## Computed density, density of states near the Fermi level and lattice parameter a for a set of crystals of space group Imm2 that contain nitrogen

For 7 crystals of space group Imm2 that contain nitrogen, the density, density of states near the Fermi level and lattice parameter a were calculated with r2SCAN+rVV10. The program used was the unnamed code. The table below shows the results.

| crystal | density (g/cm³) | DOS within 0.2 eV of the Fermi level (states/eV per atom) | a (Å) |
|---|---|---|---|
| ScB3N4 | 2.885 | 0.08 | 2.651 |
| Nb2V2CN3 | 7.213 | 0.49 | 2.881 |
| ZrV2CN2 | 6.443 | 0.56 | 3.036 |
| ZrMo2CN2 | 8.125 | 0.39 | 3.105 |
| ZrHfTiN3 | 8.989 | 0.38 | 3.151 |
| ZrNb2CN2 | 7.730 | 0.31 | 3.173 |
| ZrHf2CN2 | 11.268 | 0.25 | 3.236 |

The largest lattice parameter a in the table belongs to ZrHf2CN2 (3.236 Å), and the smallest to ScB3N4 (2.651 Å). As a rule of thumb for this table, the larger the lattice parameter a, the higher the density. Not every pair of crystals follows it. The tendency does not hold for ZrV2CN2 and Nb2V2CN3. For ZrV2CN2, the lattice parameter a is 3.036 Å and the density is 6.443 g/cm³. For Nb2V2CN3, they are 2.881 Å and 7.213 g/cm³. So ZrV2CN2 has the larger lattice parameter a but the lower density.